### Calculated density of states near the Fermi level and work function of films that contain gallium

The table below lists the density of states near the Fermi level and work function of 15 films that contain gallium, all calculated with LDA in CP2K 2026.2. Each structure entered these calculations after a prior relaxation with PBEsol.

| crystal | crystal structure | film | DOS within 0.2 eV of the Fermi level (states/eV per atom) | work function (eV) |
|---|---|---|---|---|
| MnGaNi2(100) | I4/mmm | 3.7 Å | 0.58 | 4.325 |
| GaFe3(110) | Fm-3m | 4.0 Å | 1.02 | 4.670 |
| GaBSbN(11-20) | R3m | 5.2 Å | 0.23 | 4.766 |
| MgMn2GaGe2(100) | – | 8 Å, Ga at the surface | 0.54 | 4.579 |
| GaNi2Sb(100) | Pmn2_1 | 5.4 Å | 0.67 | 4.822 |
| Ti2Ga(10-10) | P6_3/mmc | 15.5 Å | 1.40 | 3.986 |
| Zr3Ga2(100) | P4/mbm | 10.9 Å | 1.27 | 3.968 |
| Al16Ga2In3(100) | – | 14 Å, Ga at the surface | 0.42 | 4.258 |
| GaInSb2(010) | Cm | 5.7 Å | 0.39 | 4.592 |
| MnGa(110) | P4/mmm | 3.8 Å | 1.10 | 4.496 |
| TiGa3(100) | I4/mmm | 7.5 Å | 0.73 | 4.551 |
| La5Al3Ga2Ge5(110) | – | 8 Å, Ga at the surface | 0.46 | 3.740 |
| GaIn2AsN2(010) | Imm2 | 7.5 Å | 0.17 | 4.473 |
| GaIn(110) | CsCl type | 7.5 Å | 0.47 | 4.277 |
| Ga3SbS4(100) | I4/mmm | 13.5 Å | 0.37 | 4.422 |

The density of states near the Fermi level is highest for Ti2Ga(10-10), at 1.40 states/eV per atom, and lowest for GaIn2AsN2(010), at 0.17 states/eV per atom. No consistent pattern links the work function to the density of states near the Fermi level among the crystals listed. Averaged over the 4 entries that contain indium, the density of states near the Fermi level is 0.36 states/eV per atom, compared with 0.76 states/eV per atom for the rest.